## Crystals that contain tungsten: volume per atom and net spin moment per atom

For 8 crystals that contain tungsten, the table gives volume per atom and net spin moment per atom as calculated with PBE in VASP.

```
crystal    structure  volume per atom (Å³)  net moment per atom (μB)
Co6W6C         Fd-3m                  12.4                      0.12
Hf3V6W4As   P6_3/mmc                  17.3                      0.00
MgCuW2O8          P2                  11.3                      0.08
Hf9CrW3As   P6_3/mmc                  20.0                      0.00
ScMn11W           Cm                  12.3                      0.00
MnW2C2        P4/mbm                  10.4                      0.35
Co20W3B6       Fm-3m                   9.9                      0.42
Co2W4C         Fd-3m                  12.9                      0.00
```

A larger net spin moment per atom tends to go with a smaller volume per atom. One exception is Co6W6C. Its net spin moment per atom is larger than that of MgCuW2O8, 0.12 μB against 0.08 μB, but its volume per atom is larger, 12.4 Å³ against 11.3 Å³.

Calculations of this kind do not show whether all these crystals can be made. Some exist only on paper.